**Computed mean nearest-neighbour distance and density, crystals that contain aluminium**

The table below lists the mean nearest-neighbour distance and density of 14 crystals that contain aluminium, which we calculate with rev-vdW-DF2 in Quantum ESPRESSO. Unlike the other values, the mean atomic mass follows directly from the formula.

| crystal | structure | mean nearest-neighbour distance (Å) | mean atomic mass (u) | density (g/cm³) |
|---|---|---|---|---|
| AlB7N8 | Amm2 | 1.47 | 13.4 | 2.4 |
| AlB3N4 | P-6m2 | 1.57 | 14.4 | 2.2 |
| AlBN2 | P3m1 | 1.71 | 16.5 | 3.4 |
| AlIn2B3N6 | P3m1 | 1.84 | 31.1 | 4.7 |
| AlGaAu6H12 | R-3m | 1.86 | 64.5 | 7.6 |
| AlB2P3 | Fmm2 | 1.92 | 23.6 | 2.0 |
| AlBAs2 | Amm2 | 2.06 | 46.9 | 3.5 |
| CrAlC | R-3m | 2.16 | 30.3 | 4.8 |
| Al2CuSnS5 | P3m1 | 2.45 | 44.1 | 4.0 |
| AlSe | P-6m2 | 2.47 | 53.0 | 3.5 |
| AlAuTeSe | P4/nmm | 2.63 | 107.6 | 7.6 |
| AlCuPd2 | P4/mmm | 2.64 | 75.8 | 9.2 |
| AlPd | CsCl type | 2.65 | 66.7 | 7.7 |
| AlCuSb4Te8 | C2/m | 2.91 | 114.2 | 6.4 |

Most crystals that have a higher mean atomic mass also show a larger mean nearest-neighbour distance. One departure is seen for AlGaAu6H12, whose mean atomic mass of 64.5 u is higher than the 30.3 u of CrAlC, while its mean nearest-neighbour distance of 1.86 Å is smaller than the 2.16 Å of CrAlC. Of all crystals in the table, AlCuSb4Te8 has the largest mean nearest-neighbour distance (2.91 Å) and AlB7N8 the smallest (1.47 Å).